Below are maximum gap near the Fermi level, distance to the site's neighbours and change in volume per atom of 9 point defects in crystals that contain copper, calculated with r2SCAN using the unnamed code.

```
crystal      crystal structure                      defect  max. gap near the Fermi level (eV)  mean distance to neighbours (Å)  change in volume (%)
AlCuSe2                  I-42d                      10% Ag                                1.48                             2.61                   1.3
CuBSe2                   I-42d                    12.5% Bi                                1.14                             2.33                   4.8
GaCuSe2                  I-42d   B-doped, cell of 40 atoms                                0.68                             2.12                  −2.4
GaInCu2O4                P-3m1  Zn-doped, cell of 32 atoms                                0.40                             1.91                   1.1
Cu2ZnSnSe4                 I-4  Zr-doped, cell of 40 atoms                                0.34                             2.56                   0.0
ZnCu2GeTe4                 I-4  Cd-doped, cell of 32 atoms                                0.32                             2.79                   1.5
InCuTe2                  I-42d                       5% Bi                                0.29                             2.74                   0.2
BaCu2O2               I4_1/amd  Pb-doped, cell of 30 atoms                                0.27                             2.44                   4.4
CdCuAgSiSe4                I-4  Bi-doped, cell of 32 atoms                                0.27                             2.85                   1.9
```

The change in volume per atom says little about the distance to the site's neighbours here. At 4.8 %, the change in volume per atom of CuBSe2 with 12.5% Bi is the largest here. The change in volume per atom of B-doped GaCuSe2, −2.4 %, is the smallest.